The band gap, electron affinity and surface energy of films that contain bromine as calculated

The table below lists 21 films that contain bromine together with their band gap, electron affinity and surface energy, all of which were calculated with PBE in GPAW.

| crystal | crystal structure | film | band gap (eV) | electron affinity (eV) | surface energy (J/m²) |
|---|---|---|---|---|---|
| NaAg4Br5(100) | C2/m | 17.9 Å | 0.714 | 5.31 | 0.1 |
| CsKPtBr3Cl3(11-20) | R3m | 11.2 Å | 1.649 | 4.97 | 0.1 |
| Rb2SnBr6(111) | Fm-3m | 19.1 Å | 1.451 | 4.93 | 0.0 |
| AgBr(001) | rock salt | 8.8 Å | 0.907 | 4.58 | 0.1 |
| CsRbSnBr6(110) | F-43m | 3.9 Å | 1.971 | 4.53 | 0.1 |
| Mg3Br4F2(100) | I4/mmm | 3.9 Å | 2.461 | 4.30 | 0.3 |
| MoSBr(001) | F-43m | 10.1 Å | 0.672 | 4.30 | 0.2 |
| Mg2PBr(11-20) | R3m | 16.9 Å | 0.862 | 4.18 | 0.3 |
| Cd2AsBr(11-20) | P3m1 | 6.7 Å | 1.107 | 4.17 | 0.2 |
| Hg2PBr(11-20) | R3m | 6.5 Å | 1.836 | 3.91 | 0.1 |
| Ag2BrCl(11-20) | R-3m | 4.1 Å | 2.856 | 3.69 | 0.0 |
| CsGeBr3(11-20) | R3m | 4.0 Å | 2.941 | 2.80 | 0.1 |
| LiCuHBr(11-20) | R3m | 5.6 Å | 2.378 | 2.76 | 0.1 |
| Na3BrCl2(11-20) | P-6m2 | 8.0 Å | 4.236 | 2.37 | 0.2 |
| SrBr2(100) | Pnma | 17.3 Å | 4.432 | 2.34 | 0.1 |
| SrCaBr4(11-20) | R-3m | 7.8 Å | 3.458 | 2.20 | 0.2 |
| KBrO3(11-20) | R3m | 6.0 Å | 4.659 | 2.10 | 0.1 |
| Na2BrF(110) | P4/mmm | 14.0 Å | 4.377 | 2.06 | −0.1 |
| CsLiBr2(100) | P4/nmm | 15.7 Å | 4.216 | 1.73 | 0.1 |
| CsKBr2(11-20) | R-3m | 5.0 Å | 4.088 | 1.58 | 0.1 |
| Cs2BrCl(010) | C2/m | 5.1 Å | 4.092 | 1.38 | 0.1 |

If we order the crystals by band gap, we see that those with a larger band gap mostly have a smaller electron affinity, though not in every case. SrBr2(100) and CsKBr2(11-20) run against this tendency. SrBr2(100) has the larger band gap (4.432 eV against 4.088 eV), while its electron affinity of 2.34 eV is larger than the 1.58 eV of CsKBr2(11-20). The 3 crystals that contain silver have a mean electron affinity of 4.53 eV, compared with 3.15 eV for the remaining ones. Of all the crystals in the table, NaAg4Br5(100) has the largest electron affinity, at 5.31 eV, whereas Cs2BrCl(010) has the smallest electron affinity, at 1.38 eV.